Calculated outward shift of the neighbours and gap between filled and empty levels of point defects in crystals that contain silicon

The table lists the outward shift of the neighbours and gap between filled and empty levels of 8 point defects in crystals that contain silicon, calculated with r2SCAN+D3(BJ)-ATM in the unnamed code.

| crystal | crystal structure | defect | mean outward shift of neighbours (Å) | gap between filled and empty levels (eV) |
|---|---|---|---|---|
| HfPtSi | half-Heusler | Pt vacancy, cell of 23 atoms | -0.121 | 0.75 |
| Si3GeSn2N8 | Pm | N vacancy (site 3 of 8), cell of 27 atoms | 0.010 | 0.00 |
| Si2Ge3SnN8 | Pm | N vacancy (site 4 of 8), cell of 27 atoms | -0.095 | 0.00 |
| SiGeSn2O8 | P2 | Sn-on-Ge antisite, cell of 48 atoms | 0.117 | 3.08 |
| SnSiO4 | C222_1 | Si vacancy, cell of 23 atoms | -0.300 | 1.21 |
| ScInSiGeO7 | P1 | O vacancy (site 6 of 7), cell of 32 atoms | -0.109 | 2.72 |
| Y2Si2O7 | C2/m | Y vacancy, cell of 32 atoms | 0.346 | 0.20 |
| Si2GeN4 | Imma | N vacancy (next to 2 Ge and 2 Si), cell of 27 atoms | 0.002 | 0.00 |

The Y vacancy in Y2Si2O7 has the largest outward shift of the neighbours, at 0.346 Å. The Si vacancy in SnSiO4 has the smallest, at -0.300 Å. We see no clear link between the outward shift of the neighbours and the gap between filled and empty levels among these crystals.